# Calculated density and volume per atom of crystals of space group P-6m2

Using VASP, we computed the density and volume per atom of 11 crystals of space group P-6m2 at the optB86b-vdW level. The results are listed in the table. The mean atomic mass listed in the table is not a calculated quantity but follows directly from the chemical formula.

| crystal | mean atomic mass (u) | density (g/cm³) | volume per atom (Å³) |
|---|---|---|---|
| BN | 12 | 2.33 | 8.824 |
| ZnSiN2 | 30 | 4.31 | 11.694 |
| CdSiN2 | 42 | 4.80 | 14.575 |
| SiGe2C | 46 | 3.57 | 21.548 |
| Zr5C2N3 | 52 | 6.80 | 12.745 |
| ZnCd2O3 | 56 | 6.47 | 14.458 |
| MnFeNi2Ge2 | 62 | 8.47 | 12.202 |
| HgSiN2 | 64 | 7.21 | 14.775 |
| In2Ni3Pd | 85 | 8.74 | 16.215 |
| Cd2TeSe | 108 | 6.92 | 25.863 |
| WTeS | 114 | 8.88 | 21.402 |

A higher density is, for most of the crystals, accompanied by a higher mean atomic mass. Comparing MnFeNi2Ge2 and Cd2TeSe shows a deviation from this behaviour, since MnFeNi2Ge2 combines a higher density (8.47 g/cm³ against 6.92 g/cm³) with a mean atomic mass that is lower (62 u against 108 u). The comparison between Cd2TeSe and MnFeNi2Ge2 is settled by the space each atom occupies. With a volume per atom of 25.863 Å³ against 12.202 Å³, the atoms of Cd2TeSe are spread more widely, so that Cd2TeSe is the less dense crystal even though its atoms are heavier, since density is mean atomic mass over volume per atom. Averaged over the 5 crystals that contain nitrogen, the density is 5.09 g/cm³, against 7.17 g/cm³ for the others. Among the crystals considered, WTeS has the highest density (8.88 g/cm³), whereas BN has the lowest density (2.33 g/cm³).